# Computed outward shift of the neighbours, defect formation energy and maximum shift of a host atom for a set of point defects in crystals that contain lanthanum

We calculated the outward shift of the neighbours, defect formation energy and maximum shift of a host atom of 14 point defects in crystals that contain lanthanum with PET-OMat-S, using UPET 0.3.1, and collect the results in the table below.

```
crystal	crystal structure	defect	mean outward shift of neighbours (Å)	defect formation energy (eV)	max. shift of a host atom (Å)
LaNdTe6	–	Te vacancy (next to 2 Nd and 4 Te), sheet, cell of 31 atoms	0.048	0.54	0.088
LaLuPt2Bi2	R3m	Pt vacancy (next to 4 Bi, 1 La and 3 Lu), cell of 23 atoms	-0.051	1.84	0.145
La3InN	Pm-3m	La vacancy, cell of 39 atoms	0.135	1.92	0.169
La2CuIr4Si3	P-4m2	Si vacancy (4-fold site), cell of 29 atoms	0.174	2.16	0.176
LaAu2	Imma	La vacancy, cell of 23 atoms	-0.015	2.89	0.236
LaRu2As2	I4/mmm	La vacancy, cell of 24 atoms	0.018	3.13	0.086
LaScH4	R-3m	Sc vacancy, cell of 23 atoms	0.300	3.22	0.363
La2Ir2I	P6_3/mmc	I vacancy, cell of 29 atoms	0.007	3.23	0.044
LaNi2Si	R-3m	Si vacancy, cell of 31 atoms	-0.027	3.24	0.033
LaYTa2O8	C2	Y-on-Ta antisite (site 1 of 2), cell of 24 atoms	0.267	3.85	0.308
La2Sb	I4/mmm	Sb vacancy, cell of 29 atoms	0.048	4.05	0.090
La2CCl	R-3m	Cl vacancy, cell of 27 atoms	-0.010	4.34	0.030
LaAlO3	I4/mcm	Al vacancy, cell of 39 atoms	0.120	11.55	0.155
La2O3	P-3m1	La vacancy, cell of 29 atoms	0.355	11.90	1.001
```

For the majority of entries, a crystal whose outward shift of the neighbours is larger than that of another also has a larger maximum shift of a host atom. Comparing the Te vacancy in LaNdTe6 and the La vacancy in LaAu2 shows a deviation from this behaviour, since the Te vacancy in LaNdTe6 combines a larger outward shift of the neighbours (0.048 Å against -0.015 Å) with a maximum shift of a host atom that is smaller (0.088 Å against 0.236 Å). With a maximum shift of a host atom of 1.001 Å, the La vacancy in La2O3 stands at the upper end of the range, while the Cl vacancy in La2CCl, at 0.030 Å, marks the lower end. For the 3 crystals that contain oxygen, we obtain a mean maximum shift of a host atom of 0.488 Å, while the rest average 0.133 Å. Defect energies are reported for neutral defects, taking the pure elements as the source and sink of exchanged atoms.